# Crystals that contain copper and their maximum atomic spin moment, density of states near the Fermi level and degree of spin polarisation near the Fermi level

We calculated the maximum atomic spin moment, density of states near the Fermi level and degree of spin polarisation near the Fermi level of 6 crystals that contain copper with PBEsol, using the unnamed code, and the results are collected in the table.

| crystal | structure | max. spin moment of an atom (μB) | DOS within 0.2 eV of the Fermi level (states/eV per atom) | degree of spin polarisation (%) |
|---|---|---|---|---|
| SrCuO2 | Cmcm | 0.09 | 0.73 | 0.85 |
| TiAlCu | Imma | 0.71 | 0.83 | 16.96 |
| AlCoCuIr | I-4m2 | 1.35 | 0.95 | 40.12 |
| CoNi3Cu4 | R3m | 1.59 | 0.98 | 53.33 |
| Fe5Cu4Pt | P4/mmm | 2.61 | 0.79 | 57.59 |
| TbInCu | P-62m | 5.90 | 2.83 | 83.51 |

If we rank the crystals by degree of spin polarisation near the Fermi level, the ranking by maximum atomic spin moment comes out identical. Of all the crystals listed, TbInCu has the largest maximum atomic spin moment (5.90 μB) and SrCuO2 the smallest (0.09 μB).